Calculated bulk modulus and estimated Vickers hardness for crystals with the zinc-blende structure

Here we list bulk modulus and estimated Vickers hardness for 19 crystals with the zinc-blende structure. The calculations used PET-OMAD-S and were run in UPET. Note on mean atomic mass: it is derived from the formula alone.

```
crystal  mean atomic mass (u)  bulk modulus (GPa)  estimated Vickers hardness (GPa)
BN                       12.4               363.7                              50.9
SiC                      20.0               212.6                              26.0
BP                       20.9               159.5                              20.2
AlN                      20.5               193.9                              17.3
BAs                      42.9               133.7                              16.3
GaN                      41.9               179.3                              15.1
SnC                      65.4               128.0                              12.1
BSb                      66.3                99.1                              10.7
InN                      64.4               130.5                               7.8
SiGe                     50.4                76.6                               7.0
GaP                      50.3                78.4                               6.8
AlP                      29.0                82.9                               6.5
GaAs                     72.3                63.7                               5.7
InP                      72.9                63.4                               4.8
AlSb                     74.4                47.5                               4.4
InAs                     94.9                54.2                               4.0
GaSb                     95.7                48.0                               3.9
GeSn                     95.7                49.1                               3.8
InSb                    118.3                48.6                               3.5
```

In most cases, the estimated Vickers hardness is higher where the bulk modulus is higher. This is a tendency, not a rule. Compare GeSn and AlSb. GeSn has the higher bulk modulus, 49.1 GPa against 47.5 GPa. But its estimated Vickers hardness is lower, 3.8 GPa against 4.4 GPa. Series with one element going down a group: BN 363.7 GPa, BP 159.5 GPa, BAs 133.7 GPa, BSb 99.1 GPa. Each step gives a lower value of bulk modulus. The bulk modulus is highest for BN and lowest for AlSb. The values are 363.7 GPa and 47.5 GPa. 4 crystals in the table contain nitrogen. Their mean bulk modulus is 216.8 GPa, against 89.7 GPa for the rest.